# Calculated surface energy and work function of films that contain boron

This table lists the surface energy and work function of 10 films that contain boron, which I calculated with r2SCAN in the unnamed code.

| crystal | crystal structure | film | surface energy (J/m²) | work function (eV) |
|---|---|---|---|---|
| ScNb2VB4(010) | Amm2 | 6.6 Å | 3.303 | 3.87 |
| W2B(101) | I4/mcm | 7.2 Å | 3.500 | 4.29 |
| ZrCoBC(100) | P4/nmm | 5.0 Å | 3.106 | 4.31 |
| Ni2B(100) | I4/mcm | 7.4 Å | 2.949 | 4.38 |
| InBSbN(11-20) | R3m | 7.2 Å | 0.550 | 4.49 |
| YB6(111) | Pm-3m | 7.0 Å | 1.431 | 4.69 |
| VB2(10-11) | P6/mmm | 3.9 Å | 2.501 | 4.84 |
| MoB4(110) | Immm | 15.2 Å | 2.055 | 5.12 |
| MoB2(11-20) | P6/mmm | 9.1 Å | 2.236 | 5.34 |
| BAs(110) | zinc blende | 5.1 Å | 1.639 | 5.70 |

I find the largest work function for BAs(110) (5.70 eV) and the smallest work function for ScNb2VB4(010) (3.87 eV). I see a tendency for crystals with a higher surface energy to have a smaller work function, with some exceptions. MoB2(11-20) has a higher surface energy than InBSbN(11-20) (2.236 J/m² against 0.550 J/m²), yet its work function is larger (5.34 eV against 4.49 eV).